This table gives calculated minimum direct gap, effective electron mass and mean nearest-neighbour distance for 10 crystals that contain gallium. The method is r2SCAN, and the calculations were done in the unnamed code.

```
crystal	structure	minimum direct gap (eV)	electron mass (mₑ)	mean nearest-neighbour distance (Å)
Al2GaB2N5	R3m	4.083	0.4	1.696
Al2GaN3	P6_3mc	3.755	0.3	1.901
Ga3AlN4	Cm	2.898	0.2	1.918
AlGa5N6	P3m1	2.615	0.2	1.930
AlGa2In3N6	P31m	0.948	0.1	1.967
Al4GaIn7N12	P3m1	0.842	0.1	1.996
YAlGaN3	P3m1	1.918	0.4	2.165
Ga2CuPS2	I-4m2	0.779	0.2	2.311
Ga2HgS4	P-42m	1.713	0.2	2.333
GaInS3	C2/m	0.715	0.1	2.429
```

GaInS3 has the largest mean nearest-neighbour distance in the table, 2.429 Å. The smallest mean nearest-neighbour distance belongs to Al2GaB2N5, at 1.696 Å. Where the mean nearest-neighbour distance is larger, the minimum direct gap is mostly smaller. YAlGaN3 and AlGa2In3N6 go against this. Although YAlGaN3 has the larger mean nearest-neighbour distance of the two (2.165 Å and 1.967 Å), its minimum direct gap of 1.918 eV is larger than the 0.948 eV of AlGa2In3N6.